## Computed maximum atomic spin moment, formation energy and degree of spin polarisation near the Fermi level for crystals that contain germanium

I calculated the maximum atomic spin moment, formation energy and degree of spin polarisation near the Fermi level of 8 crystals that contain germanium with LDA, running VASP 6.6.1, and set out the values in the table below. The mean atomic mass is derived from the formula of each crystal and not from the calculations.

```
crystal,mean atomic mass (u),max. spin moment of an atom (μB),formation energy (eV/atom),degree of spin polarisation (%)
Cu2GeSnO6 (R3),41.4,0.6,-1.425,97
Mn3Ge (Cu3Au type),59.4,1.5,0.016,63
Fe3Ge (Cu3Au type),60.0,1.9,-0.128,42
CoGeBi2O6 (R3),64.6,2.5,-1.529,100
CoRuSiGe (Pmn2_1),65.2,0.3,-0.433,7
NbMnGe (P-62m),73.5,0.5,-0.388,17
NdAlGe (I4_1md),81.3,3.1,-0.614,92
Ce2SiGe (Pmn2_1),95.2,0.4,-0.596,37
```

No crystal in the table exceeds CoGeBi2O6 in degree of spin polarisation near the Fermi level (100 %), and none falls below CoRuSiGe (7 %). Looking down the table, I see that the crystals with a higher degree of spin polarisation near the Fermi level mostly show a larger maximum atomic spin moment too. Consider Cu2GeSnO6 and Fe3Ge. The degree of spin polarisation near the Fermi level is 97 % for Cu2GeSnO6 and 42 % for Fe3Ge, so Cu2GeSnO6 has the higher degree of spin polarisation near the Fermi level. Its maximum atomic spin moment, however, is smaller: 0.6 μB, as against 1.9 μB.